# Lattice parameter a, maximum atomic spin moment and formation energy: results for crystals of space group Im-3

The table below lists lattice parameter a, maximum atomic spin moment and formation energy for 9 crystals of space group Im-3, calculated with PBE in VASP. Mean atomic mass comes directly from the chemical formula, not from the calculations.

| crystal | a (Å) | max. spin moment of an atom (μB) | mean atomic mass (u) | formation energy (eV/atom) |
|---|---|---|---|---|
| Lu12InNi6 | 9.46 | 0.00 | 135.1 | -0.41 |
| Y12Co6Pb | 9.71 | 0.00 | 85.7 | -0.27 |
| Y12Ni6Pb | 9.74 | 0.00 | 85.6 | -0.39 |
| BaCu3Ru4O12 | 7.54 | 0.57 | 46.2 | -1.05 |
| SrCu3Ru4O12 | 7.50 | 0.66 | 43.7 | -1.09 |
| LaCo4Si12 | 8.11 | 0.00 | 41.9 | -0.18 |
| CaCu3Ru4O12 | 7.47 | 0.71 | 41.3 | -1.09 |
| CaV4Cu3O12 | 7.33 | 0.39 | 31.3 | -1.96 |
| CaTi4Cu3O12 | 7.46 | 0.56 | 30.7 | -2.31 |

Replacing one element by the next heavier one in its group lowers maximum atomic spin moment each time: CaCu3Ru4O12 0.71 μB, SrCu3Ru4O12 0.66 μB, BaCu3Ru4O12 0.57 μB. The table shows a tendency for formation energy to be lower where maximum atomic spin moment is larger. An exception: CaCu3Ru4O12 has a maximum atomic spin moment of 0.71 μB against 0.56 μB for CaTi4Cu3O12, so the larger value, but a formation energy of -1.09 eV/atom against -2.31 eV/atom, which is higher. The 5 entries that contain oxygen have an average maximum atomic spin moment of 0.58 μB, compared with 0.00 μB for all other entries.